Table: distance to the site's neighbours and change in volume per atom of point defects in crystals that contain arsenic

This table holds distance to the site's neighbours and change in volume per atom of 14 point defects in crystals that contain arsenic, each computed with GFN1-xTB using tblite 0.8.0.

```
crystal      crystal structure                                                                defect  mean distance to neighbours (Å)  change in volume (%)
Al2GaAs2P                   Cm                                                                25% Te                            2.665                  4.58
Al2Ga2AsP3                Amm2                                                                25% Cd                            2.603                  4.11
GaAs                     I-4m2     Sn-doped, −3% biaxial strain in the (001) plane, cell of 32 atoms                            2.582                  1.45
Ga2In2AsP3                 R3m                                            Pb-doped, cell of 32 atoms                            2.634                  1.44
Al3Ga2As3P2                 Cm                                                              11.1% Si                            2.347                  1.42
InAs                     I-4m2                          25% S, −1% biaxial strain in the (001) plane                            2.609                  1.34
Al5As3P2                   R3m                                            Zn-doped, cell of 30 atoms                            2.538                  0.87
AlGa5As5P                   Pm                                            Ge-doped, cell of 24 atoms                            2.567                  0.64
AlGaInAs3                 P3m1                                                              12.5% Zn                            2.565                  0.48
Ga2AsP                   P-4m2                       12.5% Si, +1% biaxial strain in the (001) plane                            2.333                  0.45
In2AsP                     R3m                                             S-doped, cell of 28 atoms                            2.603                  0.38
Al2AsP                    P3m1  Se-doped, +1.2% biaxial strain in the (0001) plane, cell of 36 atoms                            2.512                  0.17
Al8BiAs7                  Pmm2                                            Si-doped, cell of 32 atoms                            2.383                  0.02
Al4As3P                   Amm2                                                               8.33% C                            2.054                 -3.14
```

Where the change in volume per atom is larger, the distance to the site's neighbours is larger in most cases. Al3Ga2As3P2 with 11.1% Si and S-doped In2AsP run against this: Al3Ga2As3P2 with 11.1% Si has the larger change in volume per atom (1.42 % against 0.38 %), yet its distance to the site's neighbours is smaller, 2.347 Å against 2.603 Å. The change in volume per atom is largest for Al2GaAs2P with 25% Te and smallest for Al4As3P with 8.33% C, at 4.58 % and -3.14 %. Mean change in volume per atom: 1.82 % for the 8 crystals that contain gallium, -0.06 % for the rest.